Calculated mean nearest-neighbour distance and surface energy of 14 films that contain oxygen. Method rigid-ion Morse, program LAMMPS.

| crystal | crystal structure | film | mean nearest-neighbour distance (Å) | surface energy (J/m²) |
|---|---|---|---|---|
| CaZnO2(11-20) | R-3m | 6.4 Å | 2.1257 | 1.302 |
| ZnO(110) | zinc blende | 9.8 Å | 1.9294 | 1.287 |
| SiGeO4(100) | Pmn2_1 | 5.6 Å | 1.6701 | 1.259 |
| ZrO2(100) | C2/m | 12.6 Å | 2.0450 | 1.476 |
| Mg4ZnO5(100) | C2/m | 12.9 Å | 2.0203 | 2.869 |
| SnO2(100) | P4_2/mnm | 9.5 Å | 2.0011 | 2.199 |
| MgZn4O5(100) | I-4 | 10.8 Å | 1.9502 | 1.985 |
| Mg4NiO5(100) | C2/m | 8.6 Å | 1.9893 | 2.865 |
| BaSrTiO4(100) | I4mm | 5.9 Å | 2.1485 | 1.100 |
| ZrTiO4(100) | I-4m2 | 9.7 Å | 1.9412 | 1.792 |
| MgGeO3(11-20) | R-3 | 9.8 Å | 1.8428 | 1.919 |
| BaCaZr2O6(100) | Imm2 | 11.7 Å | 2.1600 | 1.863 |
| MgZrO3(11-20) | R3c | 8.0 Å | 2.0213 | 2.210 |
| CaO(110) | rock salt | 6.8 Å | 2.3370 | 1.469 |

Surface energy and mean nearest-neighbour distance show no clear relation in this table. Of all entries, Mg4ZnO5(100) has the highest surface energy and BaSrTiO4(100) the lowest surface energy, with 2.869 J/m² and 1.100 J/m². 5 crystals contain magnesium. Their mean surface energy is 2.370 J/m², that of the others 1.527 J/m².